The energy above the bulk, mean nearest-neighbour distance and band gap in the following table were computed in SIESTA with LDA, for 11 single layers.

| crystal | energy above the bulk (J/m²) | mean nearest-neighbour distance (Å) | band gap (eV) |
|---|---|---|---|
| WMo3O12 | 0.47 | 1.7948 | 0.0 |
| BiTeCl | 0.27 | 2.9438 | 1.9 |
| GeTeSe | 0.36 | 2.6877 | 0.0 |
| Sc2Te3 | 0.27 | 2.8328 | 0.4 |
| GaTe | 0.19 | 2.5345 | 1.6 |
| MgIBr | 0.19 | 2.7504 | 3.7 |
| GaIn3Te2Se2 | 0.20 | 2.6269 | 1.3 |
| TaPtSeS3 | 0.37 | 2.4138 | 0.0 |
| GaCuI4 | 0.22 | 2.7648 | 0.0 |
| Ta2PdBr3N3 | 0.31 | 2.1166 | 0.8 |
| GaIn2Te4 | 0.31 | 2.7593 | 0.0 |

Crystals with a higher energy above the bulk mostly have a smaller band gap. This does not hold for Ta2PdBr3N3 and GaCuI4. Although Ta2PdBr3N3 has a higher energy above the bulk, 0.31 J/m² against 0.22 J/m², its band gap of 0.8 eV is larger than the 0.0 eV of GaCuI4. The same happens with BiTeCl and GaIn3Te2Se2. Although BiTeCl has a higher energy above the bulk than GaIn3Te2Se2 (0.27 J/m² versus 0.20 J/m²), it has a band gap of 1.9 eV, which is larger than the 1.3 eV found for GaIn3Te2Se2.